Point defects in crystals that contain tin with their calculated maximum shift of a host atom and outward shift of the neighbours

This table gives calculated maximum shift of a host atom and outward shift of the neighbours for 8 point defects in crystals that contain tin. The method is MACE-MPA-0+D3(BJ), and the calculations were done in MACE 0.3.16.

| crystal | crystal structure | defect | max. shift of a host atom (Å) | mean outward shift of neighbours (Å) |
|---|---|---|---|---|
| SnSeS | P6_3mc | Se vacancy, +1.6% biaxial strain in the (0001) plane, cell of 23 atoms | 0.6 | 0.021 |
| SnSiO4 | Cmmm | Si vacancy, +0.8% biaxial strain in the (001) plane, cell of 23 atoms | 0.3 | 0.180 |
| TiPtSn | half-Heusler | Ti-on-Pt antisite, cell of 24 atoms | 0.1 | 0.024 |
| SnS2 | P6_3mc | Sn-on-S antisite (site 1 of 2), cell of 24 atoms | 0.7 | 0.028 |
| TiSnSeS3 | P3m1 | S-on-Sn antisite, cell of 24 atoms | 0.1 | -0.125 |
| Si3SnO8 | Cmmm | O vacancy (next to 3 Si), cell of 23 atoms | 0.2 | 0.154 |
| HfSnS4 | P3m1 | S vacancy (site 1 of 4), cell of 23 atoms | 0.6 | 0.006 |
| Si5SnC6 | P3m1 | Sn-on-Si antisite (site 4 of 5), cell of 48 atoms | 0.2 | 0.173 |

At one end of the outward shift of the neighbours column stands the Si vacancy in SnSiO4 with 0.180 Å. At the other end stands the S-on-Sn antisite in TiSnSeS3 with -0.125 Å. Between the outward shift of the neighbours and the maximum shift of a host atom, this table shows no clear connection. The mean outward shift of the neighbours is 0.169 Å for the 3 crystals that contain silicon and -0.009 Å for all others.